I used the unnamed code with HSEsol to calculate the density of states near the Fermi level, distance to the site's neighbours and change in volume per atom of the 7 point defects in crystals that contain indium in this table.

\begin{tabular}{lrrrrr}
\hline
crystal & crystal structure & defect & DOS within 0.4 eV of the Fermi level (states/eV per atom) & mean distance to neighbours (Å) & change in volume (\%) \\
\hline
In & I4/mmm & 12.5\% Gd & 0.41 & 3.281 & -1.725 \\
In2Pt & antifluorite & Al-doped, cell of 24 atoms & 0.32 & 2.836 & 1.342 \\
In2Ag & I4/mcm & Cu-doped, cell of 24 atoms & 0.32 & 2.832 & -1.424 \\
In8As5N3 & I-4m2 & Te-doped, cell of 32 atoms & 0.07 & 2.751 & 1.754 \\
ScInPdPt & F-43m & Ge-doped, cell of 32 atoms & 0.37 & 2.713 & -1.012 \\
InNi & CsCl type & Zn-doped, cell of 32 atoms & 0.31 & 2.605 & -1.314 \\
InP & rock salt & N-doped, cell of 32 atoms & 0.30 & 2.574 & -0.759 \\
\hline
\end{tabular}

Of all entries, In with 12.5% Gd comes out with the highest density of states near the Fermi level (0.41 states/eV per atom). The lowest density of states near the Fermi level is that of Te-doped In8As5N3, at 0.07 states/eV per atom. On the whole, the change in volume per atom is smaller where the density of states near the Fermi level is higher. An exception is Al-doped In2Pt: its density of states near the Fermi level is higher than that of Zn-doped InNi (0.32 states/eV per atom against 0.31 states/eV per atom), yet its change in volume per atom is larger (1.342 % against -1.314 %).